**Mean nearest-neighbour distance, work function and surface energy of films with (111) faces**

The table lists the mean nearest-neighbour distance, work function and surface energy of 16 films with (111) faces, all calculated with PBE in the unnamed plane-wave code.

| crystal | crystal structure | film | mean nearest-neighbour distance (Å) | work function (eV) | surface energy (J/m²) |
|---|---|---|---|---|---|
| La3In(111) | Cu3Au type | 5.9 Å | 3.346 | 3.082 | 0.7 |
| Ta(111) | bcc | 10.5 Å | 2.748 | 3.825 | 2.7 |
| LiAl3(111) | Cu3Au type | 16.3 Å | 2.813 | 3.875 | 0.8 |
| In(111) | bcc | 5.5 Å | 3.192 | 4.077 | 0.3 |
| InAg3(111) | Cu3Au type | 4.9 Å | 2.991 | 4.192 | 0.5 |
| Ti3Au(111) | Cu3Au type | 9.3 Å | 2.846 | 4.209 | 1.8 |
| W(111) | bcc | 10.1 Å | 2.611 | 4.216 | 3.5 |
| Tl2WCl6(111) | Fm-3m | 17.4 Å | 2.600 | 4.466 | 0.0 |
| Ag(111) | fcc | 7.2 Å | 2.918 | 4.593 | 0.8 |
| Fe3Ge(111) | Cu3Au type | 8.4 Å | 2.520 | 4.619 | 1.5 |
| TaIr3(111) | Cu3Au type | 4.5 Å | 2.606 | 4.867 | 2.5 |
| Cs2MoCl6(111) | Fm-3m | 12.2 Å | 2.685 | 5.002 | 0.1 |
| Co(111) | fcc | 16.2 Å | 2.454 | 5.031 | 2.1 |
| Ni3Pt(111) | Cu3Au type | 8.4 Å | 2.542 | 5.185 | 1.8 |
| Pd(111) | fcc | 11.4 Å | 2.783 | 5.233 | 1.3 |
| PdSe2(111) | Pa-3 | 11.0 Å | 2.529 | 5.396 | 0.6 |

At the top of the range in work function stands PdSe2(111) with 5.396 eV. At the bottom stands La3In(111) with 3.082 eV. A larger work function usually goes with a smaller mean nearest-neighbour distance, although the trend is not strict. Compare Pd(111) with Tl2WCl6(111): the work function of Pd(111), 5.233 eV, exceeds that of Tl2WCl6(111), 4.466 eV, yet the mean nearest-neighbour distance of Pd(111), 2.783 Å, is larger than the 2.600 Å of Tl2WCl6(111). A mean work function of 3.784 eV characterizes the 3 crystals that contain indium, while the remaining crystals average 4.655 eV.